Here are 16 point defects in crystals that contain bromine. For each one the table gives the gap between filled and empty levels and maximum atomic spin moment. These are calculated values, from PBEsol runs in VASP 6.6.1.

| crystal | crystal structure | defect | gap between filled and empty levels (eV) | max. spin moment of an atom (μB) |
|---|---|---|---|---|
| Li6BrClO2 | P4/mmm | Br vacancy, cell of 39 atoms | 0.46 | 0.01 |
| LaBr3 | P6_3/m | 16.7% O | 0.11 | 0.35 |
| CsKIBr | Pmm2 | K vacancy, +1% biaxial strain in the (100) plane, cell of 31 atoms | 0.00 | 0.07 |
| KBrO4 | I4_1/a | Ba-doped, cell of 24 atoms | 0.52 | 0.31 |
| Ca2BrN | R-3m | Br interstitial, +2.25% biaxial strain in the (0001) plane, cell of 29 atoms | 1.09 | 0.47 |
| Sr2BBrN2 | R-3m | S-doped, cell of 24 atoms | 0.00 | 0.17 |
| Na6BrClO2 | Fm-3m | Na vacancy, cell of 39 atoms | 0.00 | 0.26 |
| KZn2BBr2O3 | R32 | As-doped, cell of 36 atoms | 0.45 | 0.30 |
| Cs2BrCl | P4/mmm | 25% S, +1.2% biaxial strain in the (001) plane | 0.00 | 0.48 |
| Na3BrCl2 | I4/mmm | Cl vacancy, cell of 29 atoms | 0.17 | 0.02 |
| Mg2AsBr | R3m | Br vacancy, cell of 27 atoms | 0.00 | 0.03 |
| Cs2PtBr6 | Fm-3m | V-doped, cell of 36 atoms | 0.00 | 1.07 |
| Cs2SnBr6 | Fm-3m | Cs vacancy, cell of 35 atoms | 0.00 | 0.03 |
| Cs2Ge2Br3Cl3 | Cm | Cl vacancy (1-fold site), cell of 29 atoms | 0.02 | 0.28 |
| Mg2VBr6 | P-31m | Cd-doped, cell of 27 atoms | 0.90 | 2.58 |
| Sb2S2IBr | – | 16.7% Se, sheet | 0.09 | 0.21 |

Split the table in two. The 5 crystals that contain caesium have a mean gap between filled and empty levels of 0.00 eV. The others have a mean of 0.34 eV. These crystals show no clear relation between maximum atomic spin moment and gap between filled and empty levels.